Calculated maximum shift of a host atom, defect formation energy, outward shift of the neighbours and gap between filled and empty levels of sulfur vacancies

Each of the 9 sulfur vacancies below appears with its maximum shift of a host atom, defect formation energy, outward shift of the neighbours and gap between filled and empty levels, computed with rev-vdW-DF2 in VASP.

| crystal | crystal structure | defect | max. shift of a host atom (Å) | defect formation energy (eV) | mean outward shift of neighbours (Å) | gap between filled and empty levels (eV) |
|---|---|---|---|---|---|---|
| Mo2TeSeS2 | P3m1 | S vacancy (site 4 of 4), cell of 35 atoms | 0.138 | 3.50 | 0.03 | 0.0 |
| Pb2SeS | P4/nmm | S vacancy, cell of 31 atoms | 0.364 | 2.40 | -0.07 | 0.0 |
| Mo4Te3Se3S2 | P3m1 | S vacancy (site 2 of 2), cell of 35 atoms | 0.165 | 3.57 | 0.08 | 0.0 |
| NiPS3 | C2/m | S vacancy (site 1 of 2), cell of 29 atoms | 0.327 | 1.18 | -0.20 | 0.0 |
| PtSn2Se2S4 | P-3m1 | S vacancy (next to 3 Pt), cell of 35 atoms | 0.114 | 2.28 | 0.07 | 0.1 |
| ZrSnSeS3 | P3m1 | S vacancy (site 2 of 3), cell of 23 atoms | 0.706 | 1.64 | 0.02 | 0.5 |
| WSeS | Pm | S vacancy (site 2 of 4), cell of 23 atoms | 0.092 | 3.47 | -0.06 | 0.7 |
| ZnIn2S4 | R3m | S vacancy (next to 3 In and 1 Zn), cell of 27 atoms | 1.472 | 1.82 | -0.04 | 0.7 |
| ZnCdHgS3 | C2 | S vacancy (site 2 of 4), cell of 23 atoms | 1.640 | 1.28 | -0.25 | 1.1 |

On the whole, the defect formation energy follows the outward shift of the neighbours, with a larger outward shift of the neighbours usually accompanied by a higher defect formation energy. One case against the tendency: the S vacancy in ZrSnSeS3, with a larger outward shift of the neighbours than the S vacancy in Pb2SeS (0.02 Å against -0.07 Å), has a defect formation energy of 1.64 eV, which is lower than the 2.40 eV of the S vacancy in Pb2SeS.

Taking only the 6 crystals that contain selenium, the mean outward shift of the neighbours comes to 0.01 Å. The remaining crystals give -0.16 Å. Of all entries, the S vacancy in Mo4Te3Se3S2 has the largest outward shift of the neighbours (0.08 Å) and the S vacancy in ZnCdHgS3 the smallest (-0.25 Å). Only neutral defects are considered. The energies take the pure elements as the source and sink of exchanged atoms.